# Films with (010) faces that contain carbon: surface energy and mean nearest-neighbour distance

The table lists surface energy and mean nearest-neighbour distance for 10 films with (010) faces that contain carbon. All values were calculated with SevenNet-0 in SevenNet.

```
crystal         crystal structure    film  surface energy (J/m²)  mean nearest-neighbour distance (Å)
Si3Ge3SnC(010)                 Cm   9.6 Å                  0.675                                 2.18
Nb2CrCN2(010)                Imm2   8.6 Å                  0.849                                 2.02
ZrHf2CN2(010)                Imm2   4.5 Å                  1.301                                 2.17
HfTi2CN2(010)                Imm2   4.3 Å                  1.520                                 2.01
ZrHfCN(010)                P2_1/m   9.7 Å                  2.526                                 2.20
Hf4CN3(010)                  C2/m   4.8 Å                  2.601                                 2.20
Ta2VC3(010)                  C2/c   9.3 Å                  2.651                                 2.10
Ti4CN3(010)                  C2/m   7.5 Å                  2.750                                 2.04
TiTa4WC6(010)                C2/m  14.1 Å                  2.758                                 2.16
NbVC(010)                  P2_1/m   4.5 Å                  2.781                                 2.02
```

No clear relation between the surface energy and the mean nearest-neighbour distance is seen in this table. The highest surface energy is found for NbVC(010) (2.781 J/m²), the lowest for Si3Ge3SnC(010) (0.675 J/m²).